### Table of change in volume per atom and distance to the site's neighbours for tantalum-doped crystals

All 8 tantalum-doped crystals in the table were calculated in LAMMPS with EAM, and the change in volume per atom and distance to the site's neighbours given are the resulting values.

<table>
<tr><th>crystal</th><th>crystal structure</th><th>defect</th><th>change in volume (%)</th><th>mean distance to neighbours (Å)</th></tr>
<tr><td>WMo</td><td>C2/m</td><td>Ta-doped, cell of 24 atoms</td><td>0.39</td><td>2.743</td></tr>
<tr><td>W7Mo</td><td>C2/m</td><td>Ta-doped, cell of 24 atoms</td><td>0.42</td><td>2.747</td></tr>
<tr><td>Au</td><td>bcc</td><td>Ta-doped, cell of 32 atoms</td><td>0.59</td><td>2.818</td></tr>
<tr><td>TiAg</td><td>P4/nmm</td><td>Ta-doped, cell of 32 atoms</td><td>-0.04</td><td>2.912</td></tr>
<tr><td>Ti</td><td>hcp</td><td>Ta-doped, cell of 36 atoms</td><td>-0.08</td><td>2.924</td></tr>
<tr><td>TiMo3</td><td>Pm-3n</td><td>Ta-doped, cell of 32 atoms</td><td>0.34</td><td>2.959</td></tr>
<tr><td>Zr2Ni</td><td>I4/mcm</td><td>Ta-doped, cell of 24 atoms</td><td>-0.97</td><td>3.088</td></tr>
<tr><td>ZrMo2</td><td>cubic Laves</td><td>Ta-doped, cell of 24 atoms</td><td>-0.57</td><td>3.152</td></tr>
</table>

The distance to the site's neighbours ranges from 2.743 Å for Ta-doped WMo up to 3.152 Å for Ta-doped ZrMo2. A larger change in volume per atom tends to go with a smaller distance to the site's neighbours, although not in every case. One exception is Ta-doped Au against Ta-doped WMo: Ta-doped Au has the larger change in volume per atom (0.59 % against 0.39 %), yet its distance to the site's neighbours is larger, at 2.818 Å compared with 2.743 Å.